Calculated maximum gap near the Fermi level and substitution energy of indium-doped crystals that contain oxygen

In the table, 13 indium-doped crystals that contain oxygen appear with their maximum gap near the Fermi level and substitution energy. Each value was calculated with r2SCAN in VASP.

| crystal | crystal structure | defect | max. gap near the Fermi level (eV) | substitution energy (eV) |
|---|---|---|---|---|
| Mg2SiO4 | P-3m1 | In-doped, cell of 42 atoms | 4.831 | 7.75 |
| MgMoO4 | C2/m | In-doped, cell of 24 atoms | 3.626 | 4.55 |
| CaV2O5 | Pmmn | In-doped, cell of 32 atoms | 0.777 | 3.50 |
| Mg2GeO4 | spinel | In-doped, cell of 56 atoms | 3.875 | 3.29 |
| ZrGeO4 | I4_1/a | In-doped, cell of 24 atoms | 4.390 | 2.87 |
| Si3SnO8 | Immm | In-doped, cell of 48 atoms | 4.593 | 2.52 |
| ZnAlGaO4 | Imma | In-doped, cell of 28 atoms | 3.109 | 2.45 |
| TiZnO3 | R3c | In-doped, cell of 40 atoms | 3.192 | 1.23 |
| MgGa2O4 | Imma | In-doped, cell of 56 atoms | 3.293 | 1.02 |
| Mg2ZnCdO4 | Cm | In-doped, cell of 32 atoms | 1.655 | 0.36 |
| BiVO4 | I4_1/a | In-doped, cell of 24 atoms | 2.244 | -0.43 |
| MgZn3Cd2O6 | Cm | In-doped, cell of 36 atoms | 0.835 | -0.70 |
| Ag2O3 | Fdd2 | In-doped, cell of 30 atoms | 0.594 | -3.83 |

The substitution energy was highest for In-doped Mg2SiO4 and lowest for In-doped Ag2O3, with values of 7.75 eV and -3.83 eV. When the crystals were compared by substitution energy and by maximum gap near the Fermi level, a higher substitution energy was mostly matched by a larger maximum gap near the Fermi level. One exception was In-doped CaV2O5. Its substitution energy of 3.50 eV was higher than the 1.02 eV of In-doped MgGa2O4, but its maximum gap near the Fermi level of 0.777 eV was smaller than the 3.293 eV of In-doped MgGa2O4.

The defect energies were computed for neutral defects, with atoms exchanged with the pure elements.